# The ionisation energy and mean nearest-neighbour distance of sheets that contain magnesium from calculation

For 12 sheets that contain magnesium, the ionisation energy and mean nearest-neighbour distance listed in the table are results of calculations carried out with VASP 6.6.1 at the r2SCAN level.

| crystal | ionisation energy (eV) | mean nearest-neighbour distance (Å) |
|---|---|---|
| MgI2 | 6.774 | 2.932 |
| Mg2Fe2I5BrCl2 | 5.503 | 2.674 |
| Mg2Br3Cl | 7.061 | 2.589 |
| MgFeBr3Cl | 5.719 | 2.569 |
| CaMg2Cl6 | 8.619 | 2.525 |
| MgGeBr6 | 7.478 | 2.520 |
| CaMg4ZnCl12 | 8.451 | 2.503 |
| Mg2ZnCl6 | 8.296 | 2.480 |
| Mg2BrCl3 | 6.993 | 2.479 |
| Mg3SiPb2Cl18 | 8.288 | 2.424 |
| MgSn2O3 | 5.161 | 2.045 |
| MgO | 5.189 | 1.979 |

Of the crystals in the table, CaMg2Cl6 has the highest ionisation energy, at 8.619 eV, while MgSn2O3 has the lowest, at 5.161 eV. Knowing the mean nearest-neighbour distance of a crystal in this set says little about its ionisation energy, since the two vary without any evident pattern. Those 8 crystals in the table that contain chlorine show a mean ionisation energy of 7.366 eV, the rest one of 6.151 eV.